Here we look at 8 crystals that contain nitrogen. Their density and mean nearest-neighbour distance were calculated with PBEsol+D3(BJ) in VASP 6.6.1 and are given in the table. Unlike the other columns, the mean atomic mass is not calculated here but taken from the formula.

```
crystal  structure  density (g/cm³)  mean atomic mass (u)  mean nearest-neighbour distance (Å)
BN        wurtzite            3.539                    12                               1.5544
MgSiN2       P-6m2            2.661                    20                               1.8491
Mg2SbN3     Cmc2_1            4.442                    35                               2.0014
Ga3P2N        P3m1            4.733                    48                               2.1378
GaInSbN       Pmm2            6.623                    80                               2.1907
LuInN2      P4/mmm           10.409                    79                               2.3271
LaInN2      P4/mmm            7.635                    70                               2.4511
Sr3BiN       Pm-3m            6.052                    97                               2.7658
```

The mean nearest-neighbour distance spans from 1.5544 Å for BN to 2.7658 Å for Sr3BiN. As a rule of thumb for this table, the mean nearest-neighbour distance is larger in crystals whose mean atomic mass is higher. GaInSbN and LaInN2 go against this. Although GaInSbN has the higher mean atomic mass of the two, 80 u against 70 u, its mean nearest-neighbour distance is smaller, 2.1907 Å against 2.4511 Å.